Calculated maximum shift of a host atom and outward shift of the neighbours of point defects in crystals that contain oxygen

For 9 point defects in crystals that contain oxygen, the maximum shift of a host atom and outward shift of the neighbours given below were obtained from PBEsol calculations carried out in VASP 6.6.1.

| crystal | crystal structure | defect | max. shift of a host atom (Å) | mean outward shift of neighbours (Å) |
|---|---|---|---|---|
| Sr2TiMnO6 | Fm-3m | O vacancy, cell of 39 atoms | 0.130 | 0.049 |
| Li3VO4 | Pmn2_1 | V vacancy, cell of 31 atoms | 1.598 | -0.431 |
| Sr2AlSbO6 | Fm-3m | Sr vacancy, cell of 39 atoms | 0.099 | 0.098 |
| SnSiO4 | Cmmm | Si-on-Sn antisite, +1.5% biaxial strain in the (001) plane, cell of 24 atoms | 0.240 | -0.164 |
| B3BiO6 | C2 | O vacancy (site 3 of 3), cell of 29 atoms | 0.432 | -0.313 |
| Li2TaNbO6 | R-3 | Ta-on-Nb antisite, cell of 40 atoms | 0.007 | 0.003 |
| WMoO6 | P4mm | O vacancy (next to 1 Mo), −1.6% biaxial strain in the (001) plane, cell of 31 atoms | 0.520 | 0.520 |
| Cu2PtWO6 | R-3 | W vacancy, cell of 39 atoms | 1.240 | 0.016 |
| NiSnBi2O6 | R3 | Bi vacancy (site 2 of 2), cell of 29 atoms | 0.408 | 0.216 |

The maximum shift of a host atom ranges from 0.007 Å for the Ta-on-Nb antisite in Li2TaNbO6 to 1.598 Å for the V vacancy in Li3VO4. Neither a rising nor a falling trend of the maximum shift of a host atom with the outward shift of the neighbours can be identified in these data.